What you see in the table are the substitution energy and distance to the site's neighbours of 10 carbon-doped crystals that contain nitrogen, calculated with PET-OMat-S+D3(BJ) using UPET 0.3.1.

| crystal | crystal structure | defect | substitution energy (eV) | mean distance to neighbours (Å) |
|---|---|---|---|---|
| Si3Ge3N8 | P-6 | C-doped, cell of 28 atoms | 2.7 | 1.88 |
| SiGe5N8 | Pm | C-doped, cell of 28 atoms | 2.7 | 1.89 |
| Si3N4 | I-43d | C-doped, cell of 28 atoms | 3.3 | 1.81 |
| Si2N2O | Cmc2_1 | C-doped, cell of 40 atoms | 3.5 | 1.76 |
| Al2GaIn3N6 | Cm | C-doped, cell of 48 atoms | 3.6 | 2.05 |
| TaNO | P2_1/c | C-doped, cell of 24 atoms | 3.7 | 2.11 |
| GaAlN2 | Cm | C-doped, cell of 24 atoms | 3.9 | 1.94 |
| YSc3InN5 | I4mm | C-doped, cell of 50 atoms | 4.2 | 2.35 |
| BN | wurtzite | C-doped, cell of 36 atoms | 4.4 | 1.57 |
| Al5GaN6 | P31m | C-doped, cell of 36 atoms | 4.4 | 1.91 |

For C-doped Si3Ge3N8 and C-doped Al5GaN6 the distance to the site's neighbours is almost equal, 1.88 Å versus 1.91 Å. The substitution energy is not: 2.7 eV versus 4.4 eV. Knowing the distance to the site's neighbours of a crystal here doesn't let you guess its substitution energy. There is no clear pattern between them. For the 4 crystals that contain silicon, the substitution energy averages 3.0 eV, compared with 4.0 eV for the remaining ones. The defects are neutral, and their energies are for atoms exchanged with the pure elements.